# Calculated density, band gap and volume per atom of crystals of space group P-43m

For 17 crystals of space group P-43m, the table gives the density, band gap and volume per atom, all calculated in VASP 6.6.1 at the LAK level.

```
crystal    density (g/cm³)  band gap (eV)  volume per atom (Å³)
SnC7                  5.08            1.8                  8.29
TiAl3N4               3.47            0.0                 11.07
Zr3GeO8               5.89            4.5                 11.14
Al3AsN4               3.72            0.0                 11.84
GaIn3N4               6.50            0.5                 15.02
InCoF4                3.99            0.0                 17.31
Al3BP4                2.44            1.7                 18.36
Si3Ge5                4.10            0.9                 22.64
Ga4As3P               4.78            1.3                 23.20
Al3InAs4              4.11            2.1                 25.00
Li3VS4                1.61            2.3                 25.84
In4As3N               5.59            0.0                 25.90
Mg3Ag2Se4             4.24            1.6                 26.29
AlIn3As4              4.93            0.8                 28.24
In4As3P               5.10            0.5                 29.09
AlGa3Sb4              4.89            0.5                 30.68
Al3GaSb4              4.31            0.8                 30.74
```

Among these, Al3GaSb4 has the largest volume per atom (30.74 Å³) and SnC7 has the smallest volume per atom (8.29 Å³). The density doesn't follow the volume per atom in any obvious pattern across this table. Density is the mean atomic mass divided by the volume per atom. With the mass in u and the volume in Å³, multiplying by 1.6605 gives g/cm³. The mean volume per atom is 15.96 Å³ across the 4 crystals that contain nitrogen, compared with 22.83 Å³ across the others.